# Table: band gaps for crystals that contain oxygen

Below are 14 crystals that contain oxygen with their band gaps, as calculated in GPAW 26.7.0 with PBEsol+D3(BJ). Before these calculations, all structures were relaxed with r2SCAN. Keep in mind that the mean atomic mass is worked out from the formula alone.

```
crystal    structure  mean atomic mass (u)  band gap (eV)
Bi2SeO2       I4/mmm                 105.8           0.37
CsLaSn2O6     P4/mmm                  60.5           0.99
CsHgAs3O6         R3                  59.5           1.60
In2O3           C2/m                  55.5           0.74
ZnIn2SnO6         R3                  51.0           1.22
LaAl2BiO6     P4/nbm                  49.8           2.92
NaLaSn2O6     P4/mmm                  49.5           1.66
GeSnO4            C2                  42.6           2.62
MgZn3O4           Cm                  35.6           1.35
AgNO3            R3m                  34.0           1.48
Mg2Zn3O5        Imm2                  32.5           1.53
ZnO2            Pa-3                  32.5           2.20
MgO         P4_2/mnm                  20.2           3.32
Li4GeCO6          C2                  17.4           4.23
```

Li4GeCO6 comes out with the largest band gap, at 4.23 eV, while Bi2SeO2 has the smallest band gap, at 0.37 eV. There is a rough trend that the mean atomic mass is lower where the band gap is larger. The trend breaks for LaAl2BiO6 and Mg2Zn3O5. LaAl2BiO6 has a band gap of 2.92 eV and Mg2Zn3O5 one of 1.53 eV, yet the mean atomic mass is 49.8 u for LaAl2BiO6 and 32.5 u for Mg2Zn3O5, so higher for LaAl2BiO6.